Results for crystals that contain bismuth: band gaps

The table lists the band gaps of 10 crystals that contain bismuth, which we calculate with mBJ in VASP. We first relax all structures with r2SCAN and then run the calculations on them. Unlike the other columns, the mean atomic mass results from the formula alone.

| crystal | band gap (eV) | mean atomic mass (u) |
|---|---|---|
| InBi3Te5Se (Cm) | 0.81 | 145.87 |
| Li2BiSbTe4 (Pmma) | 0.00 | 106.88 |
| TiCoBi (half-Heusler) | 0.84 | 105.26 |
| TaPb2BiO6 (C2/m) | 2.87 | 90.03 |
| BiOF (Fddd) | 4.41 | 81.33 |
| Cs2AgBiF6 (Fm-3m) | 4.08 | 69.67 |
| SrBi2O6 (P-31m) | 2.55 | 66.84 |
| TiRuBi2O6 (R-3m) | 0.35 | 66.29 |
| TiFePbBiO6 (Imm2) | 1.89 | 61.59 |
| ScBiO3 (I4/mcm) | 1.74 | 60.39 |

The band gap does not follow the mean atomic mass in any clear way across these crystals. The 3 crystals that contain titanium have a mean band gap of 1.03 eV, and the others have one of 2.35 eV.